### Effective hole masses for a set of crystals that contain nitrogen

The table below lists the effective hole masses of 8 crystals that contain nitrogen, calculated with r2SCAN in VASP 6.6.1. Relaxation of the crystal structures had been carried out with PBEsol beforehand. The mean atomic mass is not a calculated result. It follows directly from the formula.

```
crystal	structure	hole mass (mₑ)	mean atomic mass (u)
In3BN4	P3m1	0.19	51
ScInN2	R3m	0.93	47
ScGa2N3	Cm	0.88	38
Ga3AlN4	R3m	0.49	37
V3Ga3N8	Pm	1.50	34
Li4LaNbN4	P2/m	0.53	32
Li4YNbN4	P2/m	0.53	27
Li4ScNbN4	P2/m	0.48	22
```

Effective hole mass ranges from 0.19 mₑ for In3BN4 up to 1.50 mₑ for V3Ga3N8. No clear relation between effective hole mass and mean atomic mass shows up in this table. Mean effective hole mass: 0.96 mₑ for the 3 crystals that contain gallium, 0.53 mₑ for all others.